**A table of minimum direct gap and effective electron mass for crystals of three elements**

Calculations with PBE+U in GPAW provide the minimum direct gap and effective electron mass of the 8 crystals of three elements gathered in the table below. Before these calculations were made, the structures had been relaxed with a different method, PBEsol. The mean atomic mass is listed alongside the calculated values, although it follows simply from the composition given by the formula.

```
crystal             mean atomic mass (u)  minimum direct gap (eV)  electron mass (mₑ)
VGaO4 (Cmmm)                        30.8                    0.772               0.765
Cu4SO (P-43m)                       50.4                    1.602               0.501
Cu2SiO3 (Cmc2_1)                    33.9                    1.954               0.623
K2AgF3 (P-3m1)                      40.5                    2.126               0.686
TiWO5 (Pmc2_1)                      44.5                    2.196               0.909
WSnO5 (Pmc2_1)                      54.6                    2.339               0.531
CaTa2O6 (P4_2/mnm)                  55.3                    2.723               2.328
Ta2ZnO6 (P4_2/mnm)                  58.1                    2.922               0.942
```

Of the crystals listed, Ta2ZnO6 has the largest minimum direct gap, 2.922 eV, and VGaO4 the smallest, at 0.772 eV. The mean atomic mass and the minimum direct gap tend to go together: where the mean atomic mass is higher, the minimum direct gap is mostly larger as well. The tendency does not hold everywhere. Compared with K2AgF3, Cu4SO has the higher mean atomic mass (50.4 u against 40.5 u) but a minimum direct gap that is smaller, 1.602 eV against 2.126 eV.